## Films that contain platinum, calculated mean nearest-neighbour distance and density of states near the Fermi level

This memo covers 11 films that contain platinum. Their mean nearest-neighbour distance and density of states near the Fermi level were calculated with CP2K using rev-vdW-DF2, and the results are tabulated below.

```
crystal	crystal structure	film	mean nearest-neighbour distance (Å)	DOS within 0.2 eV of the Fermi level (states/eV per atom)
Ti5Ni3Pt2(010)	–	10 Å, Pt at the surface	2.486	1.196
VPt2(001)	Immm	16.8 Å	2.693	1.030
TaPtWSi2Ge(100)	–	8 Å, Pt at the surface	2.641	0.670
AlPt2Ge3(100)	–	12 Å, Al at the surface	2.484	0.543
PtGe2(100)	–	12 Å, Ge at the surface	2.493	0.536
Pt2Ge3Pb(100)	–	12 Å, Pb at the surface	2.563	0.527
Nb3Pt2W3Si6Ge4(100)	–	12 Å, Pt at the surface	2.653	0.523
CuPt2Ge3(100)	–	12 Å, Cu at the surface	2.454	0.501
Pt2SiGe(010)	Pmc2_1	12.0 Å	2.423	0.486
PdPtSi2(100)	Pmn2_1	7.1 Å	2.402	0.395
Pt2Si(101)	I4/mmm	16.4 Å	2.442	0.299
```

There is a general tendency for the density of states near the Fermi level to be higher where the mean nearest-neighbour distance is larger. Compare Nb3Pt2W3Si6Ge4(100) with Ti5Ni3Pt2(010): mean nearest-neighbour distance 2.653 Å against 2.486 Å, density of states near the Fermi level 0.523 states/eV per atom against 1.196 states/eV per atom. Here the larger mean nearest-neighbour distance comes with a lower density of states near the Fermi level, contrary to the tendency. Of the crystals listed, VPt2(001) has the largest mean nearest-neighbour distance (2.693 Å) and PdPtSi2(100) the smallest (2.402 Å).